Below you find the formation energy, band gap and mean nearest-neighbour distance for 8 crystals that contain hafnium. The numbers are calculated values. We used PW91 in SIESTA.

| crystal | structure | formation energy (eV/atom) | band gap (eV) | mean nearest-neighbour distance (Å) |
|---|---|---|---|---|
| HfTiO4 | Pc | -3.392 | 2.8 | 1.923 |
| Sr2HfSnO6 | P4/mmm | -2.866 | 2.0 | 2.233 |
| Hf4Ta2CN5 | P-3m1 | -1.544 | 0.0 | 2.233 |
| Hf4AlN3 | P6_3/mmc | -1.591 | 0.0 | 2.342 |
| HfNbCN | P3m1 | -1.213 | 0.0 | 2.245 |
| BaSrHfTiO6 | Cm | -3.387 | 2.4 | 2.171 |
| La2Hf2O7 | Fd-3m | -3.658 | 4.3 | 2.169 |
| Sr2HfNbO6 | I4/m | -3.211 | 0.0 | 2.172 |

Crystals with a higher formation energy tend to have a smaller band gap. Sr2HfSnO6 and Sr2HfNbO6 break the pattern. Sr2HfSnO6 has the higher formation energy, at -2.866 eV/atom against -3.211 eV/atom. Its band gap, 2.0 eV, is larger than the 0.0 eV of Sr2HfNbO6.